The table lists the Young's modulus and formation energy of 9 crystals that contain gallium, as calculated with SevenNet-0 in SevenNet.

\begin{tabular}{lrrr}
\hline
crystal & structure & Young's modulus (GPa) & formation energy (eV/atom) \\
\hline
Ti2AlGaO6 & R3 & 150.36 & -2.596 \\
ScAlGa4In2O12 & P1 & 152.47 & -2.160 \\
Ga2SiGeO7 & Cm & 140.46 & -2.036 \\
LaGa2Ag3O6 & C2/m & 90.89 & -1.503 \\
Sc3GaInN5 & Cm & 257.30 & -1.140 \\
AlGaS3 & C2/m & 83.08 & -0.835 \\
AlGa5As5P & P3m1 & 74.92 & -0.383 \\
AlGa3InAs5 & Imm2 & 63.55 & -0.347 \\
Ga2In2AsN3 & Fmm2 & 79.80 & -0.004 \\
\hline
\end{tabular}

Among the crystals listed, Sc3GaInN5 has the highest Young's modulus, at 257.30 GPa, and AlGa3InAs5 the lowest, at 63.55 GPa. Where the Young's modulus is higher, the formation energy is, as a rule, lower. Against this trend, the formation energy of Sc3GaInN5 (-1.140 eV/atom) is higher than that of Ti2AlGaO6 (-2.596 eV/atom), even though the Young's modulus of Sc3GaInN5 (257.30 GPa) is higher than that of Ti2AlGaO6 (150.36 GPa). The 3 crystals that contain arsenic have a mean Young's modulus of 72.76 GPa, the others one of 145.76 GPa.